Here are the density of states near the Fermi level and distance to the site's neighbours of 9 point defects in crystals that contain molybdenum. None of these values is taken from experiment: each comes from my own PBEsol calculation in VASP 6.6.1.

| crystal | crystal structure | defect | DOS within 0.4 eV of the Fermi level (states/eV per atom) | mean distance to neighbours (Å) |
|---|---|---|---|---|
| Al10WMo | P312 | Sn-doped, cell of 36 atoms | 0.201 | 2.8427 |
| NbMoN2 | Imm2 | 6.25% S | 0.421 | 2.3543 |
| Mo5B6 | Cmmm | 20% V | 0.411 | 2.2842 |
| MoN | P6_3mc | 12.5% B | 0.470 | 2.1793 |
| WMoN2 | Pmc2_1 | 12.5% Ta | 0.409 | 2.1760 |
| TiRuMo2N2 | Imm2 | 25% W | 0.547 | 2.0952 |
| W7Mo | P-4m2 | 14.3% Zr | 0.620 | 2.9584 |
| Ta3Al2Mo3C4 | P3m1 | 25% Si | 0.508 | 2.8428 |
| MoAs | I4_1md | 10% P, +0.5% biaxial strain in the (001) plane | 0.643 | 2.4588 |

Sorting the crystals by distance to the site's neighbours does not bring their density of states near the Fermi level into any recognisable order. The distance to the site's neighbours is nearly the same for Sn-doped Al10WMo and Ta3Al2Mo3C4 with 25% Si (2.8427 Å and 2.8428 Å), yet their densities of states near the Fermi level differ clearly: 0.201 states/eV per atom and 0.508 states/eV per atom.